The table lists the distance to the site's neighbours and density of states near the Fermi level of 11 point defects in crystals that contain magnesium, calculated with PBEsol in the unnamed code.

| crystal | crystal structure | defect | mean distance to neighbours (Å) | DOS within 0.4 eV of the Fermi level (states/eV per atom) |
|---|---|---|---|---|
| MgRhF6 | R-3 | Sb-doped, cell of 32 atoms | 1.9004 | 0.51 |
| BaMg2Zn2Si3 | P-4m2 | La-doped, cell of 32 atoms | 3.3604 | 0.19 |
| Mg2Pd3Si | R-3m | Bi-doped, cell of 24 atoms | 2.6843 | 0.29 |
| LaMgGa | P-62m | Sn-doped, cell of 27 atoms | 3.2627 | 0.61 |
| YMgAg | P-62m | Zr-doped, cell of 27 atoms | 3.1636 | 0.86 |
| Mg2VO4 | spinel | Ag-doped, cell of 28 atoms | 2.2917 | 0.34 |
| MgSi | P-1 | Zn-doped, cell of 36 atoms | 2.7475 | 0.28 |
| LiMg7 | P-6m2 | Cd-doped, +0.5% biaxial strain in the (0001) plane, cell of 24 atoms | 3.1355 | 0.38 |
| Ba2MgGa7 | P-4m2 | 10% La | 3.4462 | 0.30 |
| Mg6GaSb | Pmm2 | Si-doped, cell of 32 atoms | 3.0483 | 0.43 |
| CaMgSi2Ge2 | R3m | Sn-doped, cell of 24 atoms | 2.6136 | 0.24 |

The density of states near the Fermi level of Zr-doped YMgAg, 0.86 states/eV per atom, is the maximum of the set. The minimum, 0.19 states/eV per atom, belongs to La-doped BaMg2Zn2Si3. The data give no consistent trend linking distance to the site's neighbours to density of states near the Fermi level. Mean density of states near the Fermi level: 0.25 states/eV per atom for the 4 crystals that contain silicon, 0.49 states/eV per atom for the rest.